**Computed values of surface energy, work function and density of states near the Fermi level across films that contain tungsten**

The following table contains 13 films that contain tungsten. For each, the surface energy, work function and density of states near the Fermi level were computed with LDA in GPAW 26.7.0.

| crystal | crystal structure | film | surface energy (J/m²) | work function (eV) | DOS within 0.2 eV of the Fermi level (states/eV per atom) |
|---|---|---|---|---|---|
| W3Si4Ge2(100) | C2/m | 17.8 Å | 2.58 | 4.882 | 0.316 |
| WN(11-20) | WC type | 4.3 Å | 2.43 | 4.681 | 0.630 |
| W2Mo(110) | Cmme | 3.8 Å | 3.63 | 4.483 | 1.085 |
| Nb2W3Mo2(001) | C2/m | 14.0 Å | 3.95 | 4.303 | 0.717 |
| WMoN2(11-20) | P3m1 | 7.0 Å | 2.92 | 4.704 | 0.567 |
| WMoC2S2(010) | Cm | 5.6 Å | 0.11 | 5.515 | 0.475 |
| WMo2(10-10) | CdI2 type | 15.3 Å | 3.44 | 4.372 | 0.635 |
| WO2(100) | rutile | 9.9 Å | 2.13 | 6.226 | 0.363 |
| WP2(010) | Cmc2_1 | 11.1 Å | 1.84 | 5.100 | 0.380 |
| Al5W(10-10) | P6_322 | 4.2 Å | 2.17 | 4.687 | 0.747 |
| NbW(100) | Cmmm | 9.6 Å | 3.78 | 4.176 | 1.222 |
| WSi2(110) | I4/mmm | 9.0 Å | 2.58 | 4.570 | 0.478 |
| TaNbWC3(110) | I4mm | 4.4 Å | 1.84 | 4.002 | 0.419 |

There is a general tendency for the density of states near the Fermi level to be higher in crystals with a higher surface energy. The tendency does not hold for W3Si4Ge2(100) and WMoC2S2(010): with 2.58 J/m² the surface energy of W3Si4Ge2(100) is higher than the 0.11 J/m² of WMoC2S2(010), while the density of states near the Fermi level of W3Si4Ge2(100), 0.316 states/eV per atom, is lower than that of WMoC2S2(010), 0.475 states/eV per atom.

Another exception is found for WMoN2(11-20) and Al5W(10-10). Although WMoN2(11-20) has the higher surface energy, at 2.92 J/m² against 2.17 J/m², its density of states near the Fermi level of 0.567 states/eV per atom is lower than the 0.747 states/eV per atom obtained for Al5W(10-10). For WO2(100) and Al5W(10-10), the surface energy values of 2.13 J/m² and 2.17 J/m² are nearly equal, whereas the density of states near the Fermi level values of 0.363 states/eV per atom and 0.747 states/eV per atom are not.